## A table of volume per atom and density of states near the Fermi level for crystals of two elements

The table below collects the volume per atom and density of states near the Fermi level for 16 crystals of two elements, computed with PBEsol in Quantum ESPRESSO.

| crystal | structure | volume per atom (Å³) | DOS within 0.2 eV of the Fermi level (states/eV per atom) |
|---|---|---|---|
| NbRe | Cmme | 15.9 | 0.8 |
| AlAg | P4/nmm | 16.2 | 0.4 |
| WMo3 | P4/mmm | 15.4 | 0.6 |
| Ti3Zn | Cu3Au type | 15.5 | 1.1 |
| GaAs | rock salt | 18.7 | 0.5 |
| Nb2W | Fmmm | 16.8 | 0.9 |
| FeSi | P6_3/mmc | 14.9 | 1.1 |
| InCu2 | P6_3/mmc | 14.5 | 0.2 |
| AlRe2 | I4/mmm | 14.1 | 0.4 |
| VH2 | fluorite | 6.0 | 0.5 |
| NbSe | Pm-3m | 20.7 | 0.6 |
| VP2 | P6/mmm | 12.5 | 0.8 |
| AlCu | P4/nmm | 13.2 | 0.2 |
| Au3Pt | C2/m | 16.4 | 0.4 |
| InS | rock salt | 21.7 | 0.5 |
| YAs | rock salt | 23.8 | 0.1 |

If we look down the volume per atom column, YAs has the largest volume per atom, 23.8 Å³, while VH2 has the smallest volume per atom, 6.0 Å³. Sorting these crystals by volume per atom tells us nothing clear about their density of states near the Fermi level. In volume per atom, WMo3 and Ti3Zn are almost level, 15.4 Å³ against 15.5 Å³. In density of states near the Fermi level they are clearly apart, 0.6 states/eV per atom against 1.1 states/eV per atom.